# Calculated maximum shift of a host atom, density of states near the Fermi level and outward shift of the neighbours for a set of nitrogen vacancies in crystals that contain nitrogen

The following table presents the maximum shift of a host atom, density of states near the Fermi level and outward shift of the neighbours of 13 nitrogen vacancies in crystals that contain nitrogen, as calculated with PBEsol using VASP 6.6.1.

| crystal | crystal structure | defect | max. shift of a host atom (Å) | DOS within 0.4 eV of the Fermi level (states/eV per atom) | mean outward shift of neighbours (Å) |
|---|---|---|---|---|---|
| WMoN | I-4m2 | N vacancy (next to 2 Mo and 4 W), cell of 29 atoms | 0.153 | 0.6 | -0.10 |
| AlGaAsN | P3m1 | N vacancy (next to 4 Al), cell of 31 atoms | 0.599 | 0.2 | -0.04 |
| TaWN2 | Pmm2 | N vacancy (next to 4 Ta and 2 W), cell of 31 atoms | 0.022 | 0.3 | -0.01 |
| In2PN | P3m1 | N vacancy, cell of 35 atoms | 0.650 | 0.2 | 0.00 |
| TaNb2N3 | P-6m2 | N vacancy (next to 6 Nb), +1.5% biaxial strain in the (0001) plane, cell of 23 atoms | 0.017 | 0.3 | 0.02 |
| Nb3CN2 | P-6m2 | N vacancy, cell of 23 atoms | 0.024 | 0.4 | 0.02 |
| Hf2NbN3 | Immm | N vacancy (site 1 of 2), cell of 29 atoms | 0.046 | 0.3 | 0.03 |
| Hf2TiCN2 | P3m1 | N vacancy (next to 6 Hf), cell of 23 atoms | 0.032 | 0.3 | 0.03 |
| Hf5CN4 | Immm | N vacancy (site 2 of 2), cell of 29 atoms | 0.061 | 0.3 | 0.05 |
| Zr2HfN3 | Cmcm | N vacancy (next to 3 Hf and 3 Zr), cell of 23 atoms | 0.075 | 0.3 | 0.05 |
| Zr2HfTiN4 | Pmm2 | N vacancy (site 2 of 4), cell of 31 atoms | 0.119 | 0.4 | 0.06 |
| HfTi5N6 | P2/m | N vacancy (site 3 of 4), cell of 23 atoms | 0.089 | 0.4 | 0.06 |
| Zr6CN5 | P-3m1 | N vacancy (site 1 of 3), cell of 35 atoms | 0.088 | 0.3 | 0.08 |

The values given here reveal no systematic dependence of the maximum shift of a host atom on the density of states near the Fermi level. The maximum shift of a host atom ranges from 0.017 Å for the N vacancy in TaNb2N3 to 0.650 Å for the N vacancy in In2PN.